Listed here are 11 crystals of space group P-3m1, each with its maximum zone-centre phonon frequency without LO shift, elastic constant C12 and elastic constant C44 as calculated in UPET at the PET-OMat-S level.

| crystal | max. phonon at Γ, no LO shift (cm⁻¹) | C12 (GPa) | C44 (GPa) |
|---|---|---|---|
| Zr4In2CN | 571 | 76.36 | 65.84 |
| Ta4V6GaSi | 404 | 134.47 | 80.21 |
| Ni7IrSi4 | 395 | 221.47 | 57.50 |
| CoPd2Si6 | 367 | 105.75 | 38.84 |
| Ta2NbP3 | 359 | 109.65 | 116.95 |
| NaLiCu2Te2 | 294 | 36.65 | 3.64 |
| LaAl2As2 | 287 | 57.02 | 46.15 |
| NiPd | 266 | 149.61 | 39.53 |
| Mg2ZnTeSe2 | 264 | 68.58 | 13.00 |
| CaMn3Te4 | 206 | 28.06 | 22.24 |
| BaSrIn4Bi4 | 156 | 22.07 | 14.25 |

On the whole, the maximum zone-centre phonon frequency without LO shift follows the elastic constant C44: where the elastic constant C44 is higher, the maximum zone-centre phonon frequency without LO shift tends to be higher too. The tendency does not hold for CaMn3Te4 and NaLiCu2Te2. Although the elastic constant C44 of CaMn3Te4 is higher (22.24 GPa against 3.64 GPa), its maximum zone-centre phonon frequency without LO shift is lower than that of NaLiCu2Te2 (206 cm⁻¹ against 294 cm⁻¹). Ta2NbP3 and Zr4In2CN also go against the tendency. The elastic constant C44 of Ta2NbP3 is higher at 116.95 GPa, compared with 65.84 GPa for Zr4In2CN, but its maximum zone-centre phonon frequency without LO shift is lower, 359 cm⁻¹ against 571 cm⁻¹. The highest elastic constant C44 in the table belongs to Ta2NbP3 (116.95 GPa), and the lowest to NaLiCu2Te2 (3.64 GPa).